## Maximum atomic spin moment and maximum gap near the Fermi level of lead-doped crystals

The table lists the maximum atomic spin moment and maximum gap near the Fermi level of 10 lead-doped crystals, calculated with HSE06 in VASP. The geometries used here come from a relaxation with r2SCAN.

```
crystal     crystal structure                      defect  max. spin moment of an atom (μB)  max. gap near the Fermi level (eV)
GeNi2O4                spinel  Pb-doped, cell of 28 atoms                               1.7                                 2.0
Sc2Si2O7                 C2/m  Pb-doped, cell of 33 atoms                               0.3                                 3.7
Sc2GaInO6                  R3  Pb-doped, cell of 40 atoms                               0.3                                 2.0
GaAlN2                   P3m1  Pb-doped, cell of 36 atoms                               0.2                                 1.8
BN                zinc blende  Pb-doped, cell of 54 atoms                               0.2                                 3.9
AlBN2                   P-4m2  Pb-doped, cell of 32 atoms                               0.2                                 2.6
ScInN2                   P3m1  Pb-doped, cell of 36 atoms                               0.2                                 1.0
Ga2Ag2TeS3                 C2  Pb-doped, cell of 32 atoms                               0.1                                 0.9
Tl2SnAs2S6                P-3  Pb-doped, cell of 33 atoms                               0.1                                 1.5
IrSb3                    Im-3  Pb-doped, cell of 32 atoms                               0.0                                 0.2
```

The maximum atomic spin moment tends to be larger where the maximum gap near the Fermi level is larger. This does not hold for Pb-doped BN and Pb-doped GeNi2O4. The maximum gap near the Fermi level of Pb-doped BN, 3.9 eV, exceeds the 2.0 eV of Pb-doped GeNi2O4, but the maximum atomic spin moment of Pb-doped BN is smaller: 0.2 μB against 1.7 μB. Range of the maximum gap near the Fermi level: from 0.2 eV for Pb-doped IrSb3 to 3.9 eV for Pb-doped BN.